# Results for films that contain titanium: density of states near the Fermi level, surface energy and mean nearest-neighbour distance

Listed below are the calculated density of states near the Fermi level, surface energy and mean nearest-neighbour distance of 8 films that contain titanium. All values come from PBE calculations carried out in the unnamed code.

<table>
<tr><th>crystal</th><th>crystal structure</th><th>film</th><th>DOS within 0.2 eV of the Fermi level (states/eV per atom)</th><th>surface energy (J/m²)</th><th>mean nearest-neighbour distance (Å)</th></tr>
<tr><td>HfTi2(100)</td><td>C2/m</td><td>21.2 Å</td><td>1.24</td><td>2.06</td><td>2.885</td></tr>
<tr><td>TiAl(110)</td><td>P4/mmm</td><td>12.0 Å</td><td>0.94</td><td>1.63</td><td>2.799</td></tr>
<tr><td>TiAl4W(010)</td><td>Amm2</td><td>3.9 Å</td><td>0.84</td><td>1.78</td><td>2.667</td></tr>
<tr><td>TiCo6Ge6(10-11)</td><td>P6/mmm</td><td>7.6 Å</td><td>0.82</td><td>1.48</td><td>2.399</td></tr>
<tr><td>TiPtSi2(010)</td><td>Pmc2_1</td><td>9.4 Å</td><td>0.58</td><td>1.26</td><td>2.420</td></tr>
<tr><td>TiWCN(11-20)</td><td>P3m1</td><td>7.3 Å</td><td>0.56</td><td>2.97</td><td>2.074</td></tr>
<tr><td>TiNbGe4(010)</td><td>Amm2</td><td>9.3 Å</td><td>0.56</td><td>1.28</td><td>2.615</td></tr>
<tr><td>Hf3Ti2N5(100)</td><td>C2/m</td><td>13.6 Å</td><td>0.48</td><td>2.47</td><td>2.123</td></tr>
</table>

Crystals with a larger mean nearest-neighbour distance tend to have a higher density of states near the Fermi level as well. An exception is found in TiNbGe4(010) and TiCo6Ge6(10-11): although the mean nearest-neighbour distance of TiNbGe4(010) is larger (2.615 Å against 2.399 Å), its density of states near the Fermi level is lower than that of TiCo6Ge6(10-11) (0.56 states/eV per atom against 0.82 states/eV per atom). The highest density of states near the Fermi level in the table belongs to HfTi2(100), at 1.24 states/eV per atom, and the lowest to Hf3Ti2N5(100), at 0.48 states/eV per atom.